We report the elastic constant C12, Debye temperature and elastic constant C33 of 16 crystals of space group I4/m. Every value results from a calculation with PET-OMat-S in UPET 0.3.1.

```json
[
  {"crystal": "Sc4AlN5", "C12 (GPa)": 112.3, "elastic Debye temperature (K)": 875.7, "C33 (GPa)": 365},
  {"crystal": "YSc4N5", "C12 (GPa)": 89.4, "elastic Debye temperature (K)": 789.3, "C33 (GPa)": 353},
  {"crystal": "Sc4GaN5", "C12 (GPa)": 123.0, "elastic Debye temperature (K)": 762.2, "C33 (GPa)": 341},
  {"crystal": "Sc4InN5", "C12 (GPa)": 100.3, "elastic Debye temperature (K)": 725.9, "C33 (GPa)": 331},
  {"crystal": "Zr4HfN5", "C12 (GPa)": 145.2, "elastic Debye temperature (K)": 567.2, "C33 (GPa)": 492},
  {"crystal": "Nb5S4", "C12 (GPa)": 112.5, "elastic Debye temperature (K)": 447.4, "C33 (GPa)": 253},
  {"crystal": "Co4Rh", "C12 (GPa)": 83.5, "elastic Debye temperature (K)": 428.0, "C33 (GPa)": 200},
  {"crystal": "CrPd4", "C12 (GPa)": 93.4, "elastic Debye temperature (K)": 314.6, "C33 (GPa)": 164},
  {"crystal": "ThIn4C4", "C12 (GPa)": 108.2, "elastic Debye temperature (K)": 291.5, "C33 (GPa)": 267},
  {"crystal": "Pt4W", "C12 (GPa)": 190.7, "elastic Debye temperature (K)": 289.6, "C33 (GPa)": 353},
  {"crystal": "CrPt4", "C12 (GPa)": 147.0, "elastic Debye temperature (K)": 283.0, "C33 (GPa)": 281},
  {"crystal": "Hf5Se4", "C12 (GPa)": 63.2, "elastic Debye temperature (K)": 253.5, "C33 (GPa)": 158},
  {"crystal": "Sr2CdMoS6", "C12 (GPa)": 42.5, "elastic Debye temperature (K)": 245.2, "C33 (GPa)": 90},
  {"crystal": "Ba2CuMoSe6", "C12 (GPa)": 37.5, "elastic Debye temperature (K)": 187.2, "C33 (GPa)": 45},
  {"crystal": "Ba2CuWSe6", "C12 (GPa)": 37.1, "elastic Debye temperature (K)": 155.7, "C33 (GPa)": 47},
  {"crystal": "Au4W", "C12 (GPa)": 143.9, "elastic Debye temperature (K)": 127.3, "C33 (GPa)": 163}
]
```

A higher elastic constant C12 mostly goes with a higher elastic constant C33 in this set. The trend does not hold for Au4W and YSc4N5. Although the elastic constant C12 of Au4W is higher (143.9 GPa against 89.4 GPa), its elastic constant C33 is lower (163 GPa against 353 GPa).

Along the series Sc4AlN5 112.3 GPa, Sc4GaN5 123.0 GPa, Sc4InN5 100.3 GPa, only one element changes, moving down a group, but the elastic constant C12 neither rises nor falls throughout. Pt4W has the highest elastic constant C12 in the table (190.7 GPa), and Ba2CuWSe6 has the lowest elastic constant C12 (37.1 GPa).